Results for point defects in crystals that contain tin: distance to the site's neighbours, maximum gap near the Fermi level and maximum atomic spin moment

The table lists 7 point defects in crystals that contain tin with their distance to the site's neighbours, maximum gap near the Fermi level and maximum atomic spin moment. All values were calculated with r2SCAN+D3(BJ)-ATM in the unnamed code.

| crystal | crystal structure | defect | mean distance to neighbours (Å) | max. gap near the Fermi level (eV) | max. spin moment of an atom (μB) |
|---|---|---|---|---|---|
| Ba2ZrSnO6 | Fm-3m | Al-doped, cell of 40 atoms | 1.99 | 4.726 | 0.114 |
| Sn2O3 | – | Bi-doped, sheet, cell of 30 atoms | 2.35 | 2.405 | 0.125 |
| CdSnO3 | Pnma | Ga-doped, cell of 40 atoms | 2.01 | 1.675 | 0.126 |
| Ca2SnO4 | Pbam | Cd-doped, cell of 28 atoms | 2.21 | 2.513 | 0.292 |
| Ge2SnO6 | C2 | Ag-doped, cell of 36 atoms | 2.01 | 1.618 | 0.318 |
| SnO2 | rutile | 6.25% P | 2.37 | 0.751 | 0.522 |
| GeSnO4 | Cmmm | V-doped, cell of 24 atoms | 1.94 | 1.238 | 0.799 |

In general, a larger maximum atomic spin moment goes with a smaller maximum gap near the Fermi level. An exception to the trend: Cd-doped Ca2SnO4 has a larger maximum atomic spin moment than Bi-doped Sn2O3 (0.292 μB against 0.125 μB), but a larger maximum gap near the Fermi level (2.513 eV against 2.405 eV).